Crystals that contain molybdenum: formation energy, volume per atom and density of states near the Fermi level

I calculated the formation energy, volume per atom and density of states near the Fermi level for 13 crystals that contain molybdenum with PBEsol, using VASP 6.6.1, and list the results below.

| crystal | structure | formation energy (eV/atom) | volume per atom (Å³) | DOS within 0.2 eV of the Fermi level (states/eV per atom) |
|---|---|---|---|---|
| Re3Mo | P6_3/mmc | 0.13 | 14.8 | 1.0 |
| NiRuMo6 | Pm-3 | 0.05 | 14.6 | 1.3 |
| Co2NiMo3 | Cmmm | −0.01 | 12.6 | 0.8 |
| NbW2Mo | Pmmm | −0.08 | 16.0 | 0.4 |
| NbMo | CsCl type | −0.13 | 16.3 | 0.6 |
| ZrHfW2Mo2 | Imm2 | −0.15 | 17.9 | 0.5 |
| AlMoB | Cmcm | −0.49 | 11.5 | 0.2 |
| Hf3MoC4 | R-3m | −0.78 | 11.6 | 0.2 |
| Hf2Mo2CN3 | P-6m2 | −0.91 | 10.9 | 0.5 |
| TiMoN | Imma | −0.98 | 11.8 | 0.6 |
| ZrMoN2 | Pmm2 | −1.19 | 10.9 | 0.1 |
| MoPbO3 | cubic perovskite | −1.66 | 12.6 | 0.4 |
| ReMoO6 | Pmm2 | −1.83 | 13.5 | 0.2 |

I see a general tendency for formation energy and density of states near the Fermi level to increase together. The tendency does not hold for NbW2Mo and TiMoN. Although NbW2Mo has the higher formation energy, −0.08 eV/atom compared with −0.98 eV/atom, its density of states near the Fermi level of 0.4 states/eV per atom is lower than the 0.6 states/eV per atom of TiMoN. Another case I noted: the formation energy of AlMoB is higher than that of MoPbO3 (−0.49 eV/atom and −1.66 eV/atom), while its density of states near the Fermi level, at 0.2 states/eV per atom, is lower than the 0.4 states/eV per atom I obtained for MoPbO3. The formation energy ranges from −1.83 eV/atom for ReMoO6 to 0.13 eV/atom for Re3Mo.